# Table of ionisation energy, electron affinity and minimum direct gap for a set of single layers

The table below lists the ionisation energy, electron affinity and minimum direct gap of 15 single layers, as calculated with PBEsol in VASP 6.6.1. Prior to these calculations, the crystal structures had been relaxed with PBE.

| crystal | ionisation energy (eV) | electron affinity (eV) | minimum direct gap (eV) |
|---|---|---|---|
| MgBeCl4 | 8.0 | 2.13 | 5.848 |
| Mg2ZnCl6 | 8.0 | 3.29 | 4.695 |
| WMoTe4 | 4.9 | 3.80 | 1.070 |
| MgCdCl4 | 8.0 | 3.87 | 4.096 |
| HfBrN | 6.2 | 4.15 | 2.033 |
| WMoS4 | 5.9 | 4.15 | 1.713 |
| GeSnBi4Te8 | 5.1 | 4.44 | 0.940 |
| ZrPtSe4 | 5.5 | 4.72 | 0.924 |
| GaAgBr4 | 6.2 | 4.79 | 1.440 |
| GaAuBr4 | 5.5 | 4.84 | 0.713 |
| LiGaBr4 | 7.0 | 4.95 | 2.118 |
| Hf2Se3S | 5.7 | 5.05 | 0.670 |
| GeBrN | 6.5 | 5.06 | 1.421 |
| ZrHf3S8 | 6.4 | 5.25 | 1.166 |
| WMoO4 | 6.6 | 5.51 | 1.702 |

Among all entries, the minimum direct gap is largest for MgBeCl4, with 5.848 eV, and smallest for Hf2Se3S, with 0.670 eV. In general, the higher the ionisation energy, the larger the minimum direct gap, with some exceptions. Hf2Se3S and WMoTe4 form an exception: the higher ionisation energy belongs to Hf2Se3S (5.7 eV, compared with 4.9 eV), whereas its minimum direct gap (0.670 eV) is smaller than that of WMoTe4 (1.070 eV). A similar departure is observed when GeBrN is compared with WMoS4. The ionisation energy is higher for GeBrN (6.5 eV) than for WMoS4 (5.9 eV), whereas the minimum direct gap of GeBrN (1.421 eV) is smaller than that of WMoS4 (1.713 eV). For the 3 entries that contain magnesium, the mean minimum direct gap amounts to 4.880 eV, as against 1.326 eV for the remainder.